Formation energy, volume per atom and density of crystals of four elements

This report covers 10 crystals of four elements. Their formation energy, volume per atom and density were obtained from PBEsol calculations carried out with VASP 6.6.1.

| crystal | formation energy (eV/atom) | volume per atom (Å³) | density (g/cm³) |
|---|---|---|---|
| TaNb3Bi2As2 (Pmm2) | -0.14 | 19.8 | 10.77 |
| Mg2Cd2Te3Se (Pmmm) | -0.60 | 25.3 | 6.02 |
| Ca2TiRuO6 (Pmm2) | -2.53 | 11.5 | 4.71 |
| Cs2TeI3Cl3 (Fmm2) | -1.19 | 38.5 | 4.22 |
| ZnAlSbS (R3m) | -0.39 | 24.4 | 4.20 |
| MgCdSn2P4 (I-4) | -0.19 | 24.9 | 4.15 |
| Ca2FeMoSi2 (P-4m2) | -0.34 | 19.4 | 4.10 |
| YScAl2P4 (R-3m) | -0.91 | 17.9 | 3.61 |
| Al5InP3N3 (P3m1) | -0.53 | 15.6 | 3.40 |
| K2Na2AsCl (Pmn2_1) | -0.82 | 29.5 | 2.20 |

The volume per atom spans the range from 11.5 Å³ for Ca2TiRuO6 to 38.5 Å³ for Cs2TeI3Cl3. For this set of crystals there is no obvious connection between the volume per atom and the density. The density follows from two numbers: the mean atomic mass and the volume per atom. Dividing the first, in u, by the second, in Å³, and multiplying by 1.6605 gives the density in g/cm³.